Here are 12 crystals of three elements with their effective electron mass and band gap, all calculated with PBE in VASP.

```
crystal	structure	electron mass (mₑ)	band gap (eV)
Li2SnF6	P-31m	0.80	5.03
Na3SbO4	P2/c	0.38	2.12
MgSn2O5	Cmcm	0.26	1.77
In2Si2O7	Fd-3m	0.26	1.80
MgSnN2	I-42d	0.13	0.98
BaSrF4	Imma	0.55	6.31
ZrGe3O8	Pm	0.57	2.85
Cd5Te3Se2	I-4m2	0.05	0.43
Rb3Na2Br5	I4/mmm	0.39	3.80
LiTlBr2	P4/mmm	0.37	1.90
CuBiS2	Pnma	0.44	0.51
GaAsO4	P3_121	0.44	3.06
```

The effective electron mass is largest for Li2SnF6, at 0.80 mₑ, and smallest for Cd5Te3Se2, at 0.05 mₑ. As a rule, though not a strict one, a crystal with a larger effective electron mass also has a larger band gap. Compare CuBiS2 with LiTlBr2. The effective electron mass is 0.44 mₑ for CuBiS2 and 0.37 mₑ for LiTlBr2. The band gap is 0.51 eV and 1.90 eV. So CuBiS2 has the larger effective electron mass and yet the smaller band gap.